For 9 point defects in crystals that contain germanium, we calculated the maximum shift of a host atom and outward shift of the neighbours with Tersoff, using LAMMPS 22 Jul 2025, and the results are collected in the table below.

| crystal | crystal structure | defect | max. shift of a host atom (Å) | mean outward shift of neighbours (Å) |
|---|---|---|---|---|
| SiGe2 | F222 | Si-on-Ge antisite (next to 2 Ge and 2 Si), −1% biaxial strain in the (110) plane, cell of 30 atoms | 0.034 | -0.03 |
| Si2Ge | Cm | Si-on-Ge antisite (site 3 of 4), cell of 36 atoms | 0.035 | -0.03 |
| SiGe | Cm | Ge-on-Si antisite (next to 3 Ge and 1 Si), cell of 36 atoms | 0.035 | 0.03 |
| Si7Ge | R3m | Ge-on-Si antisite (site 1 of 7), cell of 32 atoms | 0.037 | 0.03 |
| SiGe3 | Imm2 | Ge vacancy (next to 4 Ge), cell of 31 atoms | 0.105 | 0.08 |
| SiGe7 | Pmn2_1 | Ge vacancy (site 2 of 7), cell of 31 atoms | 0.165 | 0.13 |
| Si5Ge3 | R3m | Si vacancy (site 5 of 5), cell of 31 atoms | 0.204 | 0.19 |
| Si9Ge5 | Cm | Ge vacancy (site 1 of 5), cell of 27 atoms | 0.968 | -0.29 |
| Si5Ge2 | R3m | Si vacancy (site 4 of 10), cell of 41 atoms | 1.135 | -0.45 |

Among these crystals, the Si vacancy in Si5Ge3 has the largest outward shift of the neighbours at 0.19 Å, while the Si vacancy in Si5Ge2 has the smallest at -0.45 Å. Across these crystals, knowing the maximum shift of a host atom says little about the outward shift of the neighbours.